I ran r2SCAN+rVV10 calculations in VASP 6.6.1 for 11 crystals of two elements, and the table collects the resulting band gaps. I used crystal structures that had already been relaxed with PBE+D3(BJ). The mean atomic mass is not a result of the calculations. I read it off the formula.

```
crystal  structure  mean atomic mass (u)  band gap (eV)
ZrS2     CdI2 type                  51.8           0.92
SnI4          P2/c                 125.3           0.45
InSb        P4/nmm                 118.3           0.00
InP         P4/nmm                  72.9           0.00
SnF4          P2/c                  38.9           4.11
TeO2        Pmc2_1                  53.2           3.48
VTe2     CdI2 type                 102.0           0.00
HfS2        P6_3mc                  80.9           1.25
TaTe2     P6_3/mmc                 145.4           0.00
SnS2     CdI2 type                  60.9           1.51
GeSe2     P4_2/nmc                  76.9           0.39
```

Averaging the band gap gives 2.02 eV for the 3 crystals that contain tin and 0.76 eV for all the others. The mean atomic mass and the band gap largely move against each other: the higher the one, the smaller the other, as a rule. The tendency does not hold for SnI4 compared with InP. Although the mean atomic mass of SnI4 is higher (125.3 u against 72.9 u), its band gap, 0.45 eV, is larger than the 0.00 eV of InP. A second exception involves SnS2 and ZrS2: SnS2 has the higher mean atomic mass (60.9 u against 51.8 u), yet its band gap of 1.51 eV is larger than the 0.92 eV of ZrS2.